# Young's modulus and bulk modulus of crystals of space group Cm from calculation

The table lists the Young's modulus and bulk modulus of 11 crystals of space group Cm, calculated with MACE-MPA-0 in MACE. The mean atomic mass follows from the formula alone and does not depend on the calculations.

```
crystal       mean atomic mass (u)  Young's modulus (GPa)  bulk modulus (GPa)
Al8Si3C3                     24.01                   76.3                 101
MgZn2CuO4                    35.33                   90.3                 120
MgZn5O6                      37.27                  111.0                 129
ScGa2N3                      37.74                  158.3                 130
Al3GaSbAs2P                  56.66                   84.0                  71
Zr3Hf3N4O6                   60.07                  199.1                 176
CuSn5O6                      62.76                   26.2                  28
Ga5As4P                      67.93                   93.3                  69
AlIn2TlSbAs3                100.94                   50.5                  48
Ta3SeS3                     102.57                  155.9                 116
AlGaIn6Te7S                 106.93                   27.7                  19
```

Of the crystals in the table, Zr3Hf3N4O6 has the highest Young's modulus (199.1 GPa) and CuSn5O6 the lowest Young's modulus (26.2 GPa). A higher Young's modulus is, in most cases, accompanied by a higher bulk modulus. The trend does not hold for Ga5As4P and Al8Si3C3. Although the Young's modulus of Ga5As4P is higher (93.3 GPa compared with 76.3 GPa), its bulk modulus is lower, at 69 GPa against 101 GPa.